### Table of density of states near the Fermi level, formation energy and mean nearest-neighbour distance for crystals that contain silver

For 11 crystals that contain silver, this entry gives density of states near the Fermi level, formation energy and mean nearest-neighbour distance as obtained from PBE calculations in VASP. The mean atomic mass is not a calculated result. It follows from the chemical formula.

```
crystal        structure  DOS within 0.2 eV of the Fermi level (states/eV per atom)  formation energy (eV/atom)  mean atomic mass (u)  mean nearest-neighbour distance (Å)
NbAg3         Cu3Au type                                                      2.193                      0.5759                 104.1                               2.9569
In2Ag4SnSb          Pmm2                                                      0.386                      0.0588                 112.7                               2.9256
Ag4Sn               Ccce                                                      0.384                      0.1095                 110.0                               2.8149
NiAgAu2Sn4          P2/m                                                      0.391                     -0.1522                 129.4                               2.7195
InNi3AgBi          P-6m2                                                      0.577                      0.2161                 101.3                               2.6599
AlCuAg               R3m                                                      0.309                     -0.0395                  66.1                               2.6253
Mn2NiAg           P4/mmm                                                      0.657                      0.1286                  69.1                               2.6137
Ni2Cu3AgSn2          R3m                                                      0.414                      0.0151                  81.7                               2.6126
AgSe         zinc blende                                                      0.943                      0.0796                  93.4                               2.5831
Ga2NiAg             Amm2                                                      0.423                     -0.0531                  76.5                               2.5163
CoAgGe2           Pmn2_1                                                      0.523                      0.0739                  78.0                               2.4493
```

Of the crystals listed, NbAg3 has the largest mean nearest-neighbour distance, 2.9569 Å, and CoAgGe2 the smallest, 2.4493 Å. The mean atomic mass and the mean nearest-neighbour distance mostly rise together in this table. Compared with NbAg3, NiAgAu2Sn4 has a higher mean atomic mass, 129.4 u against 104.1 u. Even so, its mean nearest-neighbour distance of 2.7195 Å is smaller than that of NbAg3, 2.9569 Å.